# Crystals of space group Cmmm that contain nitrogen compared by density, density of states near the Fermi level and volume per atom

Using Quantum ESPRESSO at the PBEsol level, we have calculated the density, density of states near the Fermi level and volume per atom of 11 crystals of space group Cmmm that contain nitrogen, and the table below sets them side by side.

```
crystal    density (g/cm³)  DOS within 0.2 eV of the Fermi level (states/eV per atom)  volume per atom (Å³)
Hf4CN3               13.75                                                        0.2                 11.60
ZrHf2NbN4            11.03                                                        0.4                 11.24
Hf2TiVN4             10.28                                                        0.4                 10.33
HfTiN                 9.83                                                        0.5                 13.54
ZrRu3N4               9.35                                                        0.9                 10.01
HfTi3N4               7.95                                                        0.4                  9.87
Mn2Fe2N               7.76                                                        1.2                 10.08
Zr4CN                 6.69                                                        0.6                 16.17
Mo2Si2CN              6.57                                                        0.6                 11.54
Ti4CN                 4.84                                                        0.6                 12.43
Si4CN3                3.84                                                        0.2                  9.00
```

Comparing the volume per atom with the density of states near the Fermi level, we find no clear pattern connecting the two for these crystals. With 10.01 Å³ and 9.87 Å³, ZrRu3N4 and HfTi3N4 hardly differ in volume per atom, and yet the density of states near the Fermi level of ZrRu3N4, 0.9 states/eV per atom, is clearly distinct from that of HfTi3N4, 0.4 states/eV per atom. The volume per atom is largest for Zr4CN, where it reaches 16.17 Å³, and smallest for Si4CN3, where it comes to 9.00 Å³. Calculations of this kind do not tell us whether all of these crystals can actually be made, and some of them exist only on paper.